### Calculated density, minimum optical phonon frequency, maximum zone-centre phonon frequency without LO shift and minimum direct gap for crystals that contain sulfur

Listed here are 15 crystals that contain sulfur together with their density, minimum optical phonon frequency, maximum zone-centre phonon frequency without LO shift and minimum direct gap, which were obtained from HSE06 calculations in the unnamed code.

| crystal | structure | density (g/cm³) | min. optical phonon at Γ (cm⁻¹) | max. phonon at Γ, no LO shift (cm⁻¹) | minimum direct gap (eV) |
|---|---|---|---|---|---|
| ScCuS2 | I-42d | 3.37 | 64.72 | 360.8 | 2.53 |
| SnS2 | Fd-3m | 4.29 | 64.14 | 327.7 | 2.27 |
| AlAuS2 | I-42d | 5.72 | -36.52 | 445.7 | 1.90 |
| Cu2ZnSnS4 | I-4 | 4.51 | 75.07 | 353.9 | 1.43 |
| Cu2SiS3 | Cmc2_1 | 3.90 | 64.99 | 572.8 | 2.75 |
| Ga2SiS | I-42d | 3.82 | 84.55 | 413.6 | 2.18 |
| Ga3CuP2S2 | P-4m2 | 4.20 | 74.93 | 395.8 | 1.85 |
| MgCdS2 | P4/mmm | 4.37 | 82.72 | 275.3 | 2.50 |
| LaLuS3 | Pnma | 5.57 | 32.65 | 347.6 | 3.47 |
| AlCu2BS4 | I-4 | 3.72 | 85.92 | 639.0 | 3.02 |
| GaAuS2 | I-42d | 6.45 | -32.61 | 359.0 | 1.00 |
| Sr2MgS3 | P-3m1 | 3.43 | 89.44 | 316.6 | 4.10 |
| CuBiS2 | I-42d | 5.66 | -59.87 | 280.3 | 1.51 |
| ZnCu2SiSe2S2 | C2 | 4.64 | 72.33 | 495.9 | 2.05 |
| GeS2 | I-42d | 3.07 | 97.55 | 410.9 | 3.88 |

In most cases, a higher minimum optical phonon frequency goes together with a lower density. Compared with ScCuS2, MgCdS2 has a higher minimum optical phonon frequency (82.72 cm⁻¹ vs. 64.72 cm⁻¹) and still a higher density (4.37 g/cm³ vs. 3.37 g/cm³), contrary to the trend.

Cu2ZnSnS4 and Cu2SiS3 provide a further exception: with 75.07 cm⁻¹, the minimum optical phonon frequency of Cu2ZnSnS4 is higher than the 64.99 cm⁻¹ of Cu2SiS3, while the density of Cu2ZnSnS4, at 4.51 g/cm³, is higher than that of Cu2SiS3 (3.90 g/cm³). The lowest density is found for GeS2 (3.07 g/cm³), the highest density for GaAuS2 (6.45 g/cm³). Imaginary phonon frequencies appear in this table with a negative sign. Any such value means that the structure is unstable in this form.